Computed density and mean nearest-neighbour distance across crystals that contain aluminium

The table lists the density and mean nearest-neighbour distance of 19 crystals that contain aluminium, calculated with PET-OMAD-S in UPET 0.3.1.

```
crystal,structure,density (g/cm³),mean nearest-neighbour distance (Å)
Sc2AlP3,P-6m2,3.263,2.596
Al2AsN,Cm,3.838,2.044
Al2In2AsP3,Fmm2,4.009,2.431
Li4Al2CdPd,R3m,4.142,2.609
MgAlGaO4,R3m,4.237,1.930
Al3InAs4,Amm2,4.260,2.477
Sc4AlInSb6,Cm,4.325,2.765
Al3Sn,I4/mmm,4.394,2.966
AlIn5AsP5,P1,4.614,2.477
AlCuSe2,R3m,4.814,2.365
Al10WMo,P312,5.029,2.737
TiNbAl4Cu2,P-4m2,5.284,2.685
HfZnAl4N6,Cm,5.334,1.909
AlTlF4,P4/mmm,6.036,1.990
AlGa3Bi3P,Cm,6.544,2.548
MgSc2AlAg4,P4/nmm,6.678,2.826
Al2Au,antifluorite,7.698,2.600
NbAlWN3,P-62c,9.014,1.944
Hf3AlN2,Immm,11.343,2.249
```

The data give no clear sign that the density depends on the mean nearest-neighbour distance. Of all crystals listed, Al3Sn has the largest mean nearest-neighbour distance (2.966 Å), while HfZnAl4N6 has the smallest mean nearest-neighbour distance (1.909 Å).

Not all crystals considered here are necessarily possible to make. Some exist only on paper, and calculations of this kind do not decide the question.